Below are calculated values of the mean nearest-neighbour distance and elastic constant C33 for 19 crystals of space group R3m. The method throughout was MACE-MPA-0, run in MACE 0.3.16.

| crystal | mean nearest-neighbour distance (Å) | C33 (GPa) |
|---|---|---|
| Cs4ZnAsP | 3.03 | 24 |
| GeSnTeS | 2.80 | 39 |
| Li2AlAuAs2 | 2.53 | 80 |
| Li4CdAu2Sn | 2.80 | 102 |
| Zn3CdSe2S2 | 2.42 | 110 |
| Ga2In3As2P3 | 2.53 | 118 |
| ZnS | 2.36 | 131 |
| Ge9Sn | 2.49 | 131 |
| TiBiO3 | 2.05 | 156 |
| RuBiO3 | 2.08 | 163 |
| HfTiV2Si4 | 2.52 | 176 |
| Mg3Cu4O7 | 1.97 | 179 |
| Zr2Fe2AsI | 2.52 | 219 |
| SrAlInO4 | 2.04 | 245 |
| TiCrSiN | 2.15 | 286 |
| Ti3NbCo8 | 2.49 | 302 |
| B5P4N | 1.84 | 374 |
| HfTaVC2 | 2.17 | 380 |
| HfTa2NbC4 | 2.25 | 601 |

Elastic constant C33 runs from 24 GPa for Cs4ZnAsP up to 601 GPa for HfTa2NbC4. By and large, the elastic constant C33 falls as the mean nearest-neighbour distance rises. Crystals whose mean nearest-neighbour distance is larger tend to have an elastic constant C33 that is lower.

It does not hold for Ti3NbCo8 against TiBiO3: mean nearest-neighbour distance 2.49 Å against 2.05 Å, but elastic constant C33 302 GPa against 156 GPa, so the elastic constant C33 of Ti3NbCo8 is higher. The same happens with HfTa2NbC4 and Mg3Cu4O7. With 2.25 Å for HfTa2NbC4 against 1.97 Å for Mg3Cu4O7, HfTa2NbC4 has the larger mean nearest-neighbour distance, and still its elastic constant C33 (601 GPa) is higher than that of Mg3Cu4O7 (179 GPa). Of the crystals listed, 3 contain hafnium. Their mean elastic constant C33 is 386 GPa, whilst the others come to 166 GPa.